## Table of band gap and lattice parameter a for crystals of space group P-6m2 that contain phosphorus

This page collects calculated band gap and lattice parameter a for 9 crystals of space group P-6m2 that contain phosphorus. The calculations used r2SCAN+rVV10 in the unnamed code.

\begin{tabular}{lrr}
\hline
crystal & band gap (eV) & a (Å) \\
\hline
B2PN & 0.0 & 2.91 \\
BP & 0.8 & 3.20 \\
TaNbP2 & 0.0 & 3.32 \\
GaBP2 & 0.7 & 3.60 \\
Sr2NiCuP2 & 0.0 & 3.98 \\
ScPbPCl2 & 1.1 & 4.23 \\
ScPbPBr2 & 1.3 & 4.26 \\
ScPbPI2 & 1.0 & 4.30 \\
YPbPI2 & 0.9 & 4.51 \\
\hline
\end{tabular}

In the series ScPbPCl2 1.1 eV, ScPbPBr2 1.3 eV, ScPbPI2 1.0 eV, the band gap shows no steady trend. Where the band gap is larger, the lattice parameter a is usually larger too.

Compare BP (band gap 0.8 eV, lattice parameter a 3.20 Å) with Sr2NiCuP2 (band gap 0.0 eV, lattice parameter a 3.98 Å). Here the crystal with the larger band gap has the smaller lattice parameter a. 4 crystals in the table contain lead. Their mean band gap is 1.1 eV, compared with 0.3 eV for the remaining ones.